### Calculated density, mean nearest-neighbour distance and formation energy for crystals that contain nitrogen

This table collects calculated density, mean nearest-neighbour distance and formation energy for 14 crystals that contain nitrogen. The method throughout is rev-vdW-DF2, and the program is VASP 6.6.1.

| crystal | structure | density (g/cm³) | mean nearest-neighbour distance (Å) | formation energy (eV/atom) |
|---|---|---|---|---|
| B7SbN8 | Amm2 | 3.18 | 1.488 | −0.70 |
| AlB2N3 | Amm2 | 2.47 | 1.496 | −1.04 |
| AlB4AsN4 | Cm | 2.79 | 1.519 | −0.61 |
| ScBN2 | R32 | 3.04 | 1.611 | −1.15 |
| Al3B5N8 | P-6m2 | 2.27 | 1.614 | −0.56 |
| GaB2PN2 | P3m1 | 4.38 | 1.733 | −0.67 |
| MgSiN2 | P-6m2 | 2.52 | 1.868 | 0.32 |
| Ga2BSbN4 | P-6m2 | 4.61 | 1.889 | 0.74 |
| Ga3B3Sb2N4 | P-6m2 | 4.32 | 2.055 | 1.61 |
| Ge2NF | Pmn2_1 | 5.04 | 2.058 | −0.71 |
| Ga3Sb2As2N3 | R3m | 6.31 | 2.108 | −0.15 |
| Ti3CN2 | I4/mmm | 5.26 | 2.116 | −1.64 |
| TiAlGeN | P-6m2 | 4.07 | 2.372 | −0.46 |
| HgSbI2N | Amm2 | 5.97 | 2.398 | 0.28 |

As a rule, crystals with a higher density also have a larger mean nearest-neighbour distance, though the tendency is not strict. One exception is B7SbN8. Its density is higher than that of Al3B5N8 (3.18 g/cm³ against 2.27 g/cm³), yet its mean nearest-neighbour distance is smaller (1.488 Å against 1.614 Å).

Comparing Ga2BSbN4 with TiAlGeN gives one more exception: Ga2BSbN4 has a higher density, 4.61 g/cm³ against 4.07 g/cm³, yet a smaller mean nearest-neighbour distance, 1.889 Å against 2.372 Å. The density ranges from 2.27 g/cm³ for Al3B5N8 to 6.31 g/cm³ for Ga3Sb2As2N3. Averaged over the 4 crystals that contain aluminium, the density is 2.90 g/cm³, compared with 4.46 g/cm³ for the rest.